## Calculated defect formation energy, maximum shift of a host atom and maximum gap near the Fermi level of point defects in crystals that contain bromine

In the table that follows, 11 point defects in crystals that contain bromine are listed together with their defect formation energy, maximum shift of a host atom and maximum gap near the Fermi level, as calculated with PBEsol in the unnamed plane-wave code.

| crystal | crystal structure | defect | defect formation energy (eV) | max. shift of a host atom (Å) | max. gap near the Fermi level (eV) |
|---|---|---|---|---|---|
| RbSn2AsBr2 | P-6m2 | Sn vacancy, cell of 23 atoms | 0.217 | 0.9 | 0.546 |
| MoTe4Br | – | Mo vacancy, sheet, cell of 35 atoms | 2.399 | 0.7 | 0.822 |
| CsGeBr3 | R3m | Br interstitial, cell of 36 atoms | 0.253 | 1.6 | 0.939 |
| Rb2IBrO6 | R3m | I interstitial, cell of 31 atoms | 1.753 | 1.3 | 1.054 |
| CdBiBrO2 | P2_1/m | Cd interstitial, cell of 31 atoms | 1.919 | 0.6 | 1.114 |
| Zr4BrN4Cl3 | – | Br-on-Cl antisite (site 2 of 2), sheet, cell of 36 atoms | 0.369 | 0.0 | 1.781 |
| Cs2YAgBr6 | Fm-3m | Cs interstitial, cell of 31 atoms | 1.551 | 0.7 | 2.847 |
| Na2BrF | R-3m | Na vacancy, cell of 51 atoms | 3.316 | 0.3 | 3.183 |
| Na3Li3CdBr8 | C2/m | Li vacancy (site 2 of 2), cell of 29 atoms | 3.943 | 0.2 | 3.288 |
| K2BrCl | P4/mmm | Cl vacancy, cell of 31 atoms | 4.396 | 0.1 | 3.887 |
| Li5BrCl4 | I4/mmm | Br-on-Cl antisite (site 2 of 2), cell of 50 atoms | 0.488 | 0.1 | 5.723 |

The maximum gap near the Fermi level and the maximum shift of a host atom are broadly related in the opposite sense, a larger maximum gap near the Fermi level usually going with a smaller maximum shift of a host atom. The tendency does not hold for the Li vacancy in Na3Li3CdBr8 and the Br-on-Cl antisite in Zr4BrN4Cl3. Here the Li vacancy in Na3Li3CdBr8 has the larger maximum gap near the Fermi level (3.288 eV, against 1.781 eV for the Br-on-Cl antisite in Zr4BrN4Cl3), but its maximum shift of a host atom, 0.2 Å, is larger than the 0.0 Å found for the Br-on-Cl antisite in Zr4BrN4Cl3. The mean maximum shift of a host atom is 0.1 Å among the 3 crystals that contain chlorine and 0.8 Å among the remaining ones. Only neutral defects are considered, and the atoms added or removed are exchanged with the pure elements.